The data set covers 15 crystals that contain bismuth. Their mean nearest-neighbour distance and shear modulus are computed values, from LDA calculations run in SIESTA.

| crystal | structure | mean nearest-neighbour distance (Å) | shear modulus (GPa) |
|---|---|---|---|
| Bi2SeO2 | I4/mmm | 2.5056 | 42.2 |
| Li3Bi | Fm-3m | 2.8444 | 27.0 |
| BiSbTe3 | P2/m | 3.0525 | 26.3 |
| In3BiO6 | R3 | 2.1541 | 54.2 |
| BiSbSe3 | C2/m | 2.7399 | 20.0 |
| AlGaBiP | Pmm2 | 2.4827 | 31.1 |
| Y3BiCl12 | Im-3m | 2.5715 | 16.6 |
| BiO2 | C2/c | 2.1437 | 53.7 |
| BiSbTeSe2 | R3m | 2.9124 | 28.8 |
| BiSbTe3 | R3m | 3.0570 | 27.8 |
| YBi3Cl12 | Im-3m | 2.6296 | 14.8 |
| BiO2 | I4_1/amd | 2.2342 | 15.7 |
| In2BiSb | P-4m2 | 2.8361 | 17.9 |
| Bi4Te3Se3 | R-3m | 3.0015 | 26.5 |
| Ba4Bi2O | I4/mmm | 2.9771 | 22.1 |

At 54.2 GPa, the shear modulus of In3BiO6 is the highest in the table, whereas that of YBi3Cl12, at 14.8 GPa, is the lowest. No consistent link between shear modulus and mean nearest-neighbour distance is apparent in these data.